Below are 10 crystals of space group Pm-3m. Their mean nearest-neighbour distance and density come from calculations with CHGNet 0.3.0 in the chgnet package. The mean atomic mass is fixed by the formula. The calculations do not change it.

| crystal | mean atomic mass (u) | mean nearest-neighbour distance (Å) | density (g/cm³) |
|---|---|---|---|
| KNa3H4 | 14.01 | 2.5032 | 1.48 |
| Mg3NiO4 | 24.45 | 2.1194 | 4.27 |
| LaB6 | 29.11 | 1.8644 | 4.71 |
| Se | 78.97 | 2.7944 | 6.01 |
| Te | 127.60 | 3.1933 | 6.51 |
| Sb | 121.76 | 3.1148 | 6.69 |
| MgCd3O4 | 53.19 | 2.3435 | 6.86 |
| Pb4Se3S | 137.22 | 3.0834 | 7.77 |
| Fe3RhN | 56.89 | 2.0734 | 8.41 |
| CeRh3B | 91.93 | 2.2973 | 9.99 |

The mean nearest-neighbour distance and the mean atomic mass tend to rise together. A crystal with a larger mean nearest-neighbour distance usually has a higher mean atomic mass too. Compare KNa3H4 with Fe3RhN. The mean nearest-neighbour distance is larger for KNa3H4 (2.5032 Å) than for Fe3RhN (2.0734 Å). But the mean atomic mass of KNa3H4 (14.01 u) is lower than that of Fe3RhN (56.89 u). The largest mean nearest-neighbour distance belongs to Te, with 3.1933 Å. The smallest mean nearest-neighbour distance belongs to LaB6, with 1.8644 Å.